The values below are calculated, not measured. They give the densities of states near the Fermi level of 19 crystals that contain selenium, from PBE runs in CP2K. The crystal structures were relaxed beforehand with PBEsol. The mean atomic mass comes from the formula alone, not from the calculations.

| crystal | structure | mean atomic mass (u) | DOS within 0.2 eV of the Fermi level (states/eV per atom) |
|---|---|---|---|
| SnPbSeS | P3m1 | 109.2 | 0.08 |
| Mg2CdSnSe4 | P4/mmm | 74.5 | 0.10 |
| Na6SeC | P-6m2 | 28.6 | 0.22 |
| Mn2PdSe2S | P3m1 | 67.7 | 0.29 |
| Pt2Te3Se | Cm | 142.0 | 0.36 |
| TaInSe2 | P-6m2 | 113.4 | 0.37 |
| Zn2HgSe3 | Immm | 94.7 | 0.37 |
| TaPbSe2 | P-6m2 | 136.5 | 0.40 |
| HgSe | P3_121 | 139.8 | 0.41 |
| KMnSe2 | C2/c | 63.0 | 0.45 |
| MgHfCu2Se4 | P-3m1 | 80.7 | 0.46 |
| PdSe | NiAs type | 92.7 | 0.46 |
| Pd4Se | P-42_1c | 100.9 | 0.46 |
| NbPSe | Immm | 67.6 | 0.47 |
| VAlSe3 | R32 | 63.0 | 0.53 |
| SrTaSe2 | P-6m2 | 106.6 | 0.55 |
| Ti2FeSe2S2 | C2/m | 53.4 | 0.56 |
| PdSe | zinc blende | 92.7 | 0.89 |
| ZrWSe4 | P4/mmm | 98.5 | 0.91 |

The density of states near the Fermi level is highest for ZrWSe4 (0.91 states/eV per atom) and lowest for SnPbSeS (0.08 states/eV per atom). No clear pattern connects the mean atomic mass with the density of states near the Fermi level in this table.